### Volume per atom, density and formation energy in crystals of space group I-42m

This table covers 9 crystals of space group I-42m. Its columns hold the volume per atom, density and formation energy, which we obtain from SevenNet-0 calculations in SevenNet 0.13.0. Unlike the other columns, the mean atomic mass is not a calculated result but follows from the formula.

```
crystal    volume per atom (Å³)  mean atomic mass (u)  density (g/cm³)  formation energy (eV/atom)
HfTi3O8                    10.4                 37.51             5.98                       −3.12
CaLi2SiO4                  10.6                 18.25             2.85                       −2.71
ZrHf3O8                    11.4                 62.89             9.16                       −3.49
BaSn2PbO6                  14.4                 67.79             7.84                       −1.83
K3NbO8                     16.3                 28.18             2.88                       −1.41
Rb3NbO8                    18.0                 39.78             3.66                       −1.39
Cu2ZnSnS4                  20.4                 54.93             4.48                       −0.47
Cs3NbO8                    20.4                 51.64             4.21                       −1.39
Cu2HgSnS4                  22.0                 71.83             5.43                       −0.30
```

The volume per atom ranges from 10.4 Å³ for HfTi3O8 to 22.0 Å³ for Cu2HgSnS4. Where the formation energy is higher, the volume per atom tends to be larger too. The tendency fails for HfTi3O8 against ZrHf3O8: the formation energy of HfTi3O8 is higher (−3.12 eV/atom versus −3.49 eV/atom), and still its volume per atom is smaller (10.4 Å³ versus 11.4 Å³).